Calculated values of maximum shift of a host atom, density of states near the Fermi level and defect formation energy are tabulated for 9 nitrogen interstitials. The method is PBE and the program Quantum ESPRESSO.

\begin{tabular}{lrrrrr}
\hline
crystal & crystal structure & defect & max. shift of a host atom (Å) & DOS within 0.4 eV of the Fermi level (states/eV per atom) & defect formation energy (eV) \\
\hline
HfTiN & Cmmm & N interstitial, cell of 25 atoms & 0.12 & 0.462 & -2.814 \\
Ni & R-3m & N interstitial, +1.6\% biaxial strain in the (111) plane, cell of 28 atoms & 0.07 & 1.516 & 0.823 \\
TiAl & WC type & N interstitial, cell of 37 atoms & 0.07 & 0.994 & -1.718 \\
NbV2N3 & P-6m2 & N interstitial, cell of 25 atoms & 0.63 & 0.305 & 4.621 \\
HfTiC2 & R-3m & N interstitial, cell of 29 atoms & 0.31 & 0.206 & 3.012 \\
Fe3Pd & Cu3Au type & N interstitial, cell of 33 atoms & 0.09 & 1.027 & -0.645 \\
PtTe & R-3m & N interstitial, cell of 29 atoms & 0.23 & 0.472 & 3.044 \\
Ti2N & P4\_2/mnm & N interstitial, cell of 25 atoms & 0.07 & 0.481 & 2.578 \\
NbN & WC type & N interstitial, cell of 37 atoms & 0.63 & 0.160 & 6.295 \\
\hline
\end{tabular}

Where the maximum shift of a host atom is larger, the density of states near the Fermi level is mostly lower. The tendency does not hold for the N interstitial in Fe3Pd and the N interstitial in Ti2N. Although the N interstitial in Fe3Pd has the larger maximum shift of a host atom of the two (0.09 Å, 0.07 Å), its density of states near the Fermi level of 1.027 states/eV per atom is higher than the 0.481 states/eV per atom of the N interstitial in Ti2N.